## Minimum direct gaps of crystals with the wurtzite structure

Here we list 7 crystals with the wurtzite structure together with their minimum direct gaps. The values are results of AM05 calculations that we run in ABINIT. We take the structures from an earlier relaxation with PBEsol. The mean atomic mass is not a calculated result. It follows from the formula.

| crystal | mean atomic mass (u) | minimum direct gap (eV) |
|---|---|---|
| GaAs | 72 | 0.47 |
| MgSe | 52 | 2.67 |
| GaN | 42 | 1.97 |
| GeC | 42 | 2.85 |
| ZnSe | 72 | 1.37 |
| CdSe | 96 | 0.62 |
| GaP | 50 | 1.35 |

As a rule, where the mean atomic mass is higher, the minimum direct gap is smaller. One departure is seen for MgSe, whose mean atomic mass of 52 u is higher than the 42 u of GaN, while its minimum direct gap of 2.67 eV is larger than the 1.97 eV of GaN.